## Point defects in crystals that contain tungsten, computed change in volume per atom and distance to the site's neighbours

For 14 point defects in crystals that contain tungsten, change in volume per atom and distance to the site's neighbours were computed. The method was LDA, and the program was SIESTA 5.4.2. The table shows the results.

| crystal | crystal structure | defect | change in volume (%) | mean distance to neighbours (Å) |
|---|---|---|---|---|
| HfTaW2Se8 | P-6m2 | 12.5% P | −2.725 | 2.6132 |
| W3MoTe4Se4 | Pmm2 | As-doped, cell of 24 atoms | −2.170 | 2.5223 |
| W4Te3Se5 | Cm | 20% P | −1.153 | 2.3802 |
| W2Te3Se | P3m1 | Sb-doped, cell of 24 atoms | −0.783 | 2.7589 |
| WMoTe4 | P2_1/m | 6.25% Sb | −0.732 | 2.8034 |
| WSeO | P-6m2 | 12.5% Nb | −0.236 | 2.1435 |
| NbWSe2S2 | P-6m2 | 25% Br | 0.034 | 2.6086 |
| WO3 | Pmmn | Nb-doped, −1% biaxial strain in the (100) plane, cell of 32 atoms | 0.799 | 1.9544 |
| WMoO6 | P4mm | 8.33% N | 0.908 | 1.8130 |
| WN | WC type | 5.56% O, +0.8% biaxial strain in the (0001) plane | 1.001 | 2.2971 |
| RuWO5 | Amm2 | 10% F | 1.396 | 2.1121 |
| WS2 | P6_3/mmc | 25% As | 2.389 | 2.6618 |
| NbWSe4 | P-6m2 | In-doped, cell of 24 atoms | 3.434 | 2.6928 |
| MgWO4 | P2/c | Se-doped, cell of 24 atoms | 9.432 | 2.2971 |

The distance to the site's neighbours and the change in volume per atom show no clear relation in this table. Of the crystals in the table, 4 contain tellurium. Mean change in volume per atom of this group: −1.210 %. Mean change in volume per atom of the others: 1.643 %.